We consider 10 point defects in crystals that contain oxygen. Their defect formation energy and maximum shift of a host atom, given in the table, are results of MACE-MPA-0+D3(BJ) calculations carried out in MACE 0.3.16.

| crystal | crystal structure | defect | defect formation energy (eV) | max. shift of a host atom (Å) |
|---|---|---|---|---|
| Cs2PbO3 | Cmcm | Cs interstitial, cell of 37 atoms | 0.872 | 1.12 |
| TaNbO5 | P2_1/m | Nb interstitial, cell of 29 atoms | 1.187 | 0.82 |
| ZnIn4CdO8 | F-43m | Cd interstitial, cell of 29 atoms | 2.643 | 1.70 |
| MgSb2O6 | P4_2/mnm | O vacancy (site 2 of 2), cell of 35 atoms | 4.168 | 0.20 |
| MgZnO2 | P3m1 | O vacancy (site 2 of 8), cell of 47 atoms | 4.215 | 0.36 |
| HfGeO4 | Cmmm | Ge-on-Hf antisite, cell of 24 atoms | 5.762 | 0.13 |
| ZrHfO4 | P-4m2 | O vacancy (next to 2 Zr), cell of 23 atoms | 5.837 | 0.11 |
| Al2O3 | C2/m | O vacancy (site 3 of 3), cell of 29 atoms | 8.100 | 0.29 |
| Al3GaO6 | R3 | Al vacancy (site 2 of 3), cell of 39 atoms | 12.398 | 0.18 |
| LiTaO3 | R3c | Li-on-Ta antisite, cell of 40 atoms | 12.718 | 0.18 |

In most cases, the crystals whose defect formation energy is higher are those whose maximum shift of a host atom is smaller. The tendency does not hold in every case. Compare the Li-on-Ta antisite in LiTaO3 and the O vacancy in ZrHfO4: the former has the higher defect formation energy (12.718 eV against 5.837 eV), but its maximum shift of a host atom is larger (0.18 Å against 0.11 Å). Consider, too, the O vacancy in Al2O3 and the Ge-on-Hf antisite in HfGeO4. Here the O vacancy in Al2O3 has the higher defect formation energy, 8.100 eV against 5.762 eV, while its maximum shift of a host atom of 0.29 Å is larger than that of the Ge-on-Hf antisite in HfGeO4 (0.13 Å). The defect formation energy ranges from 0.872 eV for the Cs interstitial in Cs2PbO3 to 12.718 eV for the Li-on-Ta antisite in LiTaO3. We treat the defects as neutral and give their energies for the exchange of atoms with the pure elements.